### Calculated volumes per atom for crystals that contain tungsten

For 11 crystals that contain tungsten, the table gives the volumes per atom. These values come from calculations with PBE, carried out in GPAW. The mean atomic mass is not a calculated result. It follows directly from the formula.

```
crystal,structure,volume per atom (Å³),mean atomic mass (u)
AuW3,Fm-3m,16.608,187.1
WMo,R-3m,16.373,139.9
W3Mo,P2/m,16.030,161.9
RuW7,Im-3m,15.868,173.5
ReW2O9,Cmmm,13.818,58.2
TiAl2Co2W,Imm2,13.387,67.3
NiWSi,Amm2,12.547,90.2
Nb2WC3,P-3m1,10.940,67.6
TiTaWN3,Cm,10.285,75.8
V7WCN5,Amm2,9.994,44.5
Ti3VW2N6,Amm2,9.630,53.9
```

The volume per atom spans from 9.630 Å³ for Ti3VW2N6 up to 16.608 Å³ for AuW3. There is a tendency here: where the mean atomic mass is higher, the volume per atom is mostly larger as well. The tendency does not always hold. For TiTaWN3 the mean atomic mass is 75.8 u, for ReW2O9 it is 58.2 u. The volume per atom of TiTaWN3 is 10.285 Å³, which is smaller than the 13.818 Å³ of ReW2O9. These results say nothing about whether every crystal here can be made, and some of them exist only on paper.